Mean nearest-neighbour distance and surface energy of films that contain nickel

This entry recorded the mean nearest-neighbour distance and surface energy of 10 films that contain nickel. All values were calculated at the MACE-MPA-0 level with MACE.

| crystal | crystal structure | film | mean nearest-neighbour distance (Å) | surface energy (J/m²) |
|---|---|---|---|---|
| ZrNi(010) | Cmcm | 19.7 Å | 2.65 | 1.445 |
| FeNiPt2(110) | P4/mmm | 7.7 Å | 2.61 | 2.048 |
| NiCu3Ru(110) | I4mm | 5.3 Å | 2.49 | 1.714 |
| Ni2Pd(101) | I4/mmm | 12.9 Å | 2.48 | 2.027 |
| AlNi(110) | CsCl type | 8.2 Å | 2.46 | 1.563 |
| Ti2NiPtGe2(11-20) | R3m | 4.1 Å | 2.36 | 1.589 |
| Ni4SiGe(100) | Pmn2_1 | 7.5 Å | 2.36 | 1.814 |
| NiPdSi(10-10) | P-62m | 15.8 Å | 2.35 | 1.657 |
| CoNiS2(10-10) | P-3m1 | 11.6 Å | 2.26 | 0.337 |
| Fe2CoNiB2(110) | Fmm2 | 5.4 Å | 2.06 | 2.665 |

In these data, the mean nearest-neighbour distance did not follow the surface energy in any recognisable way.